Computed volume per atom, elastic constant C13, formation energy and basal-plane lattice thermal conductivity at 300 K for a set of crystals of three elements

The table below lists the volume per atom, elastic constant C13, formation energy and basal-plane lattice thermal conductivity at 300 K of 7 crystals of three elements, calculated with PBEsol in VASP 6.6.1.

| crystal | volume per atom (Å³) | C13 (GPa) | formation energy (eV/atom) | basal-plane lattice thermal conductivity at 300 K (W/(m K)) |
|---|---|---|---|---|
| Ga2InN3 (I-4m2) | 12.639 | 135 | −0.38 | 97 |
| SrSb2O6 (P-31m) | 14.562 | 53 | −2.02 | 11 |
| BeHgS2 (P3m1) | 19.202 | 50 | −0.49 | 3 |
| Ga3As2P (I-4m2) | 21.798 | 52 | −0.34 | 35 |
| ZnCdSe2 (P-4m2) | 25.185 | 51 | −0.60 | 7 |
| MgCdSe2 (I-42d) | 27.142 | 44 | −0.89 | 5 |
| RbSnAs (P6_3mc) | 32.822 | 16 | −0.38 | 2 |

Sorting the table by elastic constant C13 shows the basal-plane lattice thermal conductivity at 300 K generally increasing as well, with some exceptions. SrSb2O6 and Ga3As2P go against this tendency. SrSb2O6 has the higher elastic constant C13 (53 GPa against 52 GPa), yet its basal-plane lattice thermal conductivity at 300 K is lower (11 W/(m K) against 35 W/(m K)). The elastic constant C13 ranges from 16 GPa for RbSnAs to 135 GPa for Ga2InN3.